**Results for crystals of space group P3m1: lattice parameter a and minimum optical phonon frequency**

For 10 crystals of space group P3m1, the lattice parameter a and minimum optical phonon frequency were calculated with PBE using Quantum ESPRESSO. The results are collected in the following table.

```json
[
  {"crystal": "In2SbAs", "a (Å)": 4.522, "min. optical phonon at Γ (cm⁻¹)": 32.7},
  {"crystal": "In3SbAsP", "a (Å)": 4.422, "min. optical phonon at Γ (cm⁻¹)": 31.7},
  {"crystal": "Ga2SbAs", "a (Å)": 4.223, "min. optical phonon at Γ (cm⁻¹)": 45.3},
  {"crystal": "Al2SbAs", "a (Å)": 4.216, "min. optical phonon at Γ (cm⁻¹)": 56.4},
  {"crystal": "InCuSe2", "a (Å)": 4.139, "min. optical phonon at Γ (cm⁻¹)": 35.6},
  {"crystal": "MgCdS2", "a (Å)": 4.125, "min. optical phonon at Γ (cm⁻¹)": 63.8},
  {"crystal": "Al2GaAs3", "a (Å)": 4.058, "min. optical phonon at Γ (cm⁻¹)": 59.9},
  {"crystal": "CdSiSbN", "a (Å)": 3.908, "min. optical phonon at Γ (cm⁻¹)": 66.2},
  {"crystal": "YInN2", "a (Å)": 3.731, "min. optical phonon at Γ (cm⁻¹)": 100.2},
  {"crystal": "MoSi3C4", "a (Å)": 3.105, "min. optical phonon at Γ (cm⁻¹)": 115.2}
]
```

In general, the lattice parameter a is smaller where the minimum optical phonon frequency is higher, with some exceptions. One departure from the trend concerns In2SbAs and In3SbAsP. With a minimum optical phonon frequency of 32.7 cm⁻¹, In2SbAs lies above In3SbAsP at 31.7 cm⁻¹, but its lattice parameter a, 4.522 Å, is larger than that of In3SbAsP, 4.422 Å. Descending one group of the periodic table gives the series Al2SbAs 56.4 cm⁻¹, Ga2SbAs 45.3 cm⁻¹, In2SbAs 32.7 cm⁻¹. The minimum optical phonon frequency decreases steadily along it. The 5 crystals that contain arsenic have a mean minimum optical phonon frequency of 45.2 cm⁻¹, compared with 76.2 cm⁻¹ for the remaining ones. The minimum optical phonon frequency ranges from 31.7 cm⁻¹ for In3SbAsP to 115.2 cm⁻¹ for MoSi3C4.